Listed below are 10 crystals of space group R3 that contain oxygen together with their lattice parameter a, Poisson's ratio, elastic constant C33 and elastic constant C13. These values were obtained from SevenNet-0 calculations in SevenNet 0.13.0.

| crystal | a (Å) | Poisson's ratio | C33 (GPa) | C13 (GPa) |
|---|---|---|---|---|
| ZrTiZn2O6 | 5.27 | 0.3083 | 100.3 | 45.7 |
| Mg2SiGeO6 | 4.91 | 0.2741 | 294.0 | 78.9 |
| Hf2FeNiO6 | 5.37 | 0.3932 | 153.2 | 83.8 |
| LuYSc2O6 | 5.64 | 0.2758 | 168.4 | 63.4 |
| HfZn2SiO6 | 5.11 | 0.3160 | 289.6 | 149.5 |
| YGaIn2O6 | 5.51 | 0.3357 | 185.9 | 94.6 |
| FeSnBi2O6 | 5.80 | 0.3437 | 96.8 | 46.6 |
| MgHfCdGeO6 | 5.29 | 0.2980 | 246.7 | 111.1 |
| MgZrCdGeO6 | 5.30 | 0.3025 | 240.6 | 109.0 |
| La2RuBiO6 | 6.02 | 0.4002 | 70.9 | 80.1 |

The lattice parameter a ranges from 4.91 Å for Mg2SiGeO6 to 6.02 Å for La2RuBiO6. In general, crystals with a higher elastic constant C33 have a smaller lattice parameter a, although the relation is not strict. This does not hold for YGaIn2O6 and ZrTiZn2O6. The elastic constant C33 is 185.9 GPa for YGaIn2O6 and 100.3 GPa for ZrTiZn2O6, whereas the lattice parameter a is 5.51 Å for YGaIn2O6 and 5.27 Å for ZrTiZn2O6, so that the lattice parameter a of YGaIn2O6 is larger. Separating the 3 crystals that contain germanium from the rest gives mean lattice parameters a of 5.17 Å and 5.53 Å, respectively.